The entries in the table are the entropy at 298 K and Poisson's ratio of 12 crystals of space group P-43m, computed with PET-OMAD-S in UPET 0.3.1. These results say nothing about whether all of the crystals can be made. A number of them exist only on paper.

```
crystal,entropy at 298 K (J/(K·mol of atoms)),Poisson's ratio
GaB3As4,20.8,0.22
Li4Zn4PN3,20.9,0.22
Li4Al4SiGe3,24.1,0.19
ZnBe3Se4,25.3,0.25
In4AsN3,27.7,0.35
CaMg7Ge4,31.3,0.22
Be3HgTe4,33.3,0.29
Zn4Te3O,37.0,0.30
Mg4NiAg3Sb4,37.5,0.34
Mg4Ag4BiSb3,41.4,0.38
GaIn3Sb4,43.1,0.28
Cd4Te3S,45.4,0.37
```

On the whole, the entropy at 298 K is higher where the Poisson's ratio is higher. An exception is found in In4AsN3 and GaIn3Sb4, where the crystal with the higher Poisson's ratio, In4AsN3 (0.35 against 0.28), has the lower entropy at 298 K, 27.7 J/(K·mol of atoms) against 43.1 J/(K·mol of atoms). Another case of this kind is GaB3As4 compared with Li4Al4SiGe3. Although the Poisson's ratio of GaB3As4 (0.22) is higher than that of Li4Al4SiGe3 (0.19), the entropy at 298 K of GaB3As4 (20.8 J/(K·mol of atoms)) is lower than that of Li4Al4SiGe3 (24.1 J/(K·mol of atoms)).